Table of distance to the site's neighbours and change in volume per atom for point defects in crystals that contain phosphorus

The following distance to the site's neighbours and change in volume per atom of 10 point defects in crystals that contain phosphorus come from calculations I ran in SIESTA 5.4.2 with LDA.

```
crystal     crystal structure                                           defect  mean distance to neighbours (Å)  change in volume (%)
GaTlAsP                  Pmm2  25% C, −0.75% biaxial strain in the (001) plane                           2.1689                 -3.56
Al2PN                     R3m                                            25% S                           2.3065                 -1.25
Al3SbAsP                 P3m1                                         8.33% Si                           2.4834                 -0.54
AlIn3P4                   R3m                       Zn-doped, cell of 32 atoms                           2.3907                 -0.49
GaInSbP                  P3m1                                         11.1% Si                           2.4752                 -0.46
Ca2Sc2P2C               P-6m2                                         12.5% Ge                           2.7905                  0.93
Ga4As3P                 P-43m                        S-doped, cell of 32 atoms                           2.4656                  1.29
In5SbP4                 I-4m2                                          12.5% S                           2.6261                  1.52
Ga3In4AsP6                 Cm                                           25% Pb                           2.6981                  3.23
GaIn3P4                 P-43m                                           25% Te                           2.8384                 11.26
```

The change in volume per atom ranges from -3.56 % for GaTlAsP with 25% C to 11.26 % for GaIn3P4 with 25% Te. Where the distance to the site's neighbours is larger, the change in volume per atom tends to be larger too. Al3SbAsP with 8.33% Si goes against this. Its distance to the site's neighbours is larger than that of S-doped Ga4As3P (2.4834 Å against 2.4656 Å), yet its change in volume per atom is smaller (-0.54 % against 1.29 %). I see the same kind of exception when comparing Ca2Sc2P2C with 12.5% Ge with In5SbP4 with 12.5% S. The distance to the site's neighbours of Ca2Sc2P2C with 12.5% Ge is larger, 2.7905 Å against 2.6261 Å, yet the change in volume per atom of Ca2Sc2P2C with 12.5% Ge is smaller, 0.93 % against 1.52 % for In5SbP4 with 12.5% S. Taking only the 5 crystals that contain indium, the mean change in volume per atom is 3.01 %, compared with -0.63 % for all other entries.